The rows hold 10 crystals that contain osmium. Their shear modulus, Poisson's ratio and volume per atom are calculated values, obtained with PBE in the unnamed code.

| crystal | structure | shear modulus (GPa) | Poisson's ratio | volume per atom (Å³) |
|---|---|---|---|---|
| Ti8Mn4Be3Os | Pm-3m | 56.57 | 0.35 | 13.362 |
| Ti8Mn4BeOs3 | Pm-3m | 68.91 | 0.34 | 13.883 |
| NbOsO4 | Cmmm | 99.27 | 0.32 | 11.446 |
| OsO3 | ReO3 type | 119.59 | 0.28 | 13.271 |
| K2OsMoO6 | P4/mmm | 110.40 | 0.26 | 12.157 |
| OsBiP | Pmn2_1 | 82.16 | 0.24 | 19.648 |
| OsSbP | Pmn2_1 | 109.08 | 0.22 | 18.340 |
| OsS2 | Pa-3 | 139.12 | 0.21 | 15.127 |
| OsAs2 | Pnnm | 119.18 | 0.21 | 17.391 |
| OsAsP | Pmn2_1 | 134.53 | 0.21 | 16.143 |

Crystals with a higher shear modulus tend to have a lower Poisson's ratio. OsO3 and OsSbP go against this. OsO3 has the higher shear modulus (119.59 GPa against 109.08 GPa) but the higher Poisson's ratio (0.28 against 0.22).

The 3 crystals that contain phosphorus have a mean Poisson's ratio of 0.22. The others average 0.28. OsO3 and OsAs2 have nearly the same shear modulus, 119.59 GPa and 119.18 GPa. Their Poisson's ratio differs clearly, 0.28 against 0.21.